**Notes on films with (010) faces: surface energy, minimum direct gap, ionisation energy and electron affinity**

The table below covers 9 films with (010) faces. Its columns give the surface energy, minimum direct gap, ionisation energy and electron affinity. None of these values was measured. They come from PBE calculations in CP2K 2026.2.

| crystal | crystal structure | film | surface energy (J/m²) | minimum direct gap (eV) | ionisation energy (eV) | electron affinity (eV) |
|---|---|---|---|---|---|---|
| CsRbAu2Se2(010) | Amm2 | 10.8 Å | 0.15 | 1.48 | 4.0 | 2.534 |
| YScAlInN4(010) | Cm | 7.0 Å | 1.08 | 1.50 | 4.2 | 2.725 |
| KCdCl3(010) | Pnma | 6.1 Å | 0.15 | 3.59 | 7.3 | 3.667 |
| Ga3AlN4(010) | Cm | 6.4 Å | 1.76 | 1.94 | 5.9 | 3.939 |
| Li2TaNbO6(010) | Amm2 | 6.6 Å | 0.16 | 3.90 | 7.9 | 4.036 |
| Si2GeC(010) | Cm | 3.4 Å | 0.72 | 1.07 | 5.0 | 4.140 |
| TiO2(010) | Pbcn | 5.6 Å | 0.77 | 2.76 | 7.4 | 4.716 |
| ZrTi3O8(010) | Cmmm | 10.0 Å | 0.76 | 1.46 | 7.1 | 5.633 |
| HfSnO4(010) | Cmmm | 13.8 Å | 1.16 | 1.57 | 7.4 | 5.914 |

Li2TaNbO6(010) has the largest minimum direct gap in the table, at 3.90 eV. Si2GeC(010) has the smallest minimum direct gap, at 1.07 eV. Compare the minimum direct gap with the ionisation energy. On the whole, a larger minimum direct gap comes with a higher ionisation energy. Compare CsRbAu2Se2(010) with Si2GeC(010). The minimum direct gap is 1.48 eV for CsRbAu2Se2(010) and 1.07 eV for Si2GeC(010). By the tendency, you would expect the opposite of what we find: the ionisation energy of CsRbAu2Se2(010) is lower, 4.0 eV against 5.0 eV. Compare CsRbAu2Se2(010) with ZrTi3O8(010). The minimum direct gap is almost equal (1.48 eV and 1.46 eV). The ionisation energy is not: 4.0 eV for CsRbAu2Se2(010), 7.1 eV for ZrTi3O8(010).